How crystals of space group R3m that contain silver compare in basal-plane product of resistivity and mean free path, mean nearest-neighbour distance and lattice parameter c

What follows are the calculated basal-plane product of resistivity and mean free path, mean nearest-neighbour distance and lattice parameter c of 7 crystals of space group R3m that contain silver. The method was PBEsol, and the program was VASP.

```
crystal,basal-plane product of resistivity and mean free path (×10⁻¹⁶ Ω m²),mean nearest-neighbour distance (Å),c (Å)
Al2CuAg2,10.4,2.64,32.62
Al2NiAg,9.9,2.56,25.33
Al2Cu2Ag,9.4,2.59,31.46
CoCu2Ag,7.7,2.53,25.47
Cu2AgPt,7.5,2.57,25.89
NiCu2Ag,7.1,2.51,25.16
Co2NiAg,6.3,2.45,25.08
```

The basal-plane product of resistivity and mean free path spans a range from 6.3 ×10⁻¹⁶ Ω m² for Co2NiAg to 10.4 ×10⁻¹⁶ Ω m² for Al2CuAg2. The basal-plane product of resistivity and mean free path and the mean nearest-neighbour distance mostly move together. A larger basal-plane product of resistivity and mean free path usually comes with a larger mean nearest-neighbour distance.

The tendency does not hold for Al2NiAg and Al2Cu2Ag. Of the two, Al2NiAg has the larger basal-plane product of resistivity and mean free path, at 9.9 ×10⁻¹⁶ Ω m² compared with 9.4 ×10⁻¹⁶ Ω m². But its mean nearest-neighbour distance of 2.56 Å is smaller than the 2.59 Å of Al2Cu2Ag. Split the table in two. The 3 crystals that contain aluminium average 9.9 ×10⁻¹⁶ Ω m² in basal-plane product of resistivity and mean free path, and the remaining ones average 7.2 ×10⁻¹⁶ Ω m².